Let's look at 18 crystals that contain indium. We use UPET 0.3.1 with PET-OMat-S+D3(BJ) to calculate their Debye temperature and shear modulus, and the table sums them up.

```
crystal      structure  elastic Debye temperature (K)  shear modulus (GPa)
In2AgAsTe2       I-4m2                          173.5                   16
GaInSb2         Pmc2_1                          208.2                   22
Ga2In2Sb3As         Cm                          221.6                   24
AlIn3Sb2P2        Amm2                          247.9                   26
In2AsP              Cm                          257.9                   28
Al2InSbAs2       I-4m2                          284.4                   30
Ga2InP3         P6_3mc                          358.2                   40
Al2InAsP2         Imm2                          374.8                   38
Al2Ga5InP8          Cm                          413.2                   45
In4B3P7             Cm                          416.3                   50
GaIn2N3          I-4m2                          427.5                   64
Y3Al3InSbN8         Pm                          428.9                   50
Al5InP6           C222                          470.6                   44
InAlN2            P3m1                          542.4                   80
YScInN3           Cmcm                          592.6                  111
YAlInN3           C2/m                          595.9                  108
ScInN2          P4/mmm                          615.7                  118
Sc6Ga2InN9       P-31m                          676.3                  112
```

Of all these crystals, In2AgAsTe2 shows the lowest Debye temperature at 173.5 K, while Sc6Ga2InN9 reaches 676.3 K, the highest Debye temperature here. If we compare any two crystals, the one with the higher shear modulus most often has the higher Debye temperature as well.

Not every pair follows it. In4B3P7 has a shear modulus of 50 GPa and Al5InP6 one of 44 GPa, but the Debye temperature of In4B3P7 is 416.3 K, which is lower than the 470.6 K of Al5InP6. The 3 crystals that contain scandium have a mean Debye temperature of 628.2 K, and the others have one of 361.4 K.